The following values of density, mean nearest-neighbour distance and formation energy were obtained from PET-OMat-S calculations in UPET 0.3.1 for 10 crystals that contain molybdenum. The mean atomic mass follows from the chemical formula alone and is not a result of the calculations.

```
crystal             mean atomic mass (u)  density (g/cm³)  mean nearest-neighbour distance (Å)  formation energy (eV/atom)
Ti3MoSi3Ge (Pm)                       50              5.5                                 2.50                      -0.568
Nb2MoSi6 (Immm)                       50              5.8                                 2.65                      -0.451
CrMoP2 (P-6m2)                        52              6.5                                 2.38                      -0.548
ZrNbMoC2 (R3m)                        61              7.6                                 2.20                      -0.505
HfTiMo2Si4 (C2/m)                     66              7.1                                 2.54                      -0.358
Ti3Rh2Mo (P4/mmm)                     74              8.1                                 2.68                      -0.601
Cu5RhMo2 (Amm2)                       77              9.6                                 2.57                       0.254
Ta3Mo3Si2C4 (P3m1)                    78             10.4                                 2.25                      -0.388
W4Mo3N7 (P-6m2)                       80             12.9                                 2.18                      -0.299
AlPtMo6 (P-4m2)                      100             10.7                                 2.55                      -0.186
```

As a general tendency, the mean atomic mass is higher where the formation energy is higher. One exception concerns Nb2MoSi6 and Ti3Rh2Mo. The formation energy is higher for Nb2MoSi6 (-0.451 eV/atom) than for Ti3Rh2Mo (-0.601 eV/atom), while the mean atomic mass of Nb2MoSi6, at 50 u, is lower than that of Ti3Rh2Mo, at 74 u. A further exception is Cu5RhMo2. Its formation energy of 0.254 eV/atom is higher than the -0.299 eV/atom of W4Mo3N7, yet its mean atomic mass, 77 u, is lower than that of W4Mo3N7 (80 u). The formation energy is highest for Cu5RhMo2, at 0.254 eV/atom, and lowest for Ti3Rh2Mo, at -0.601 eV/atom.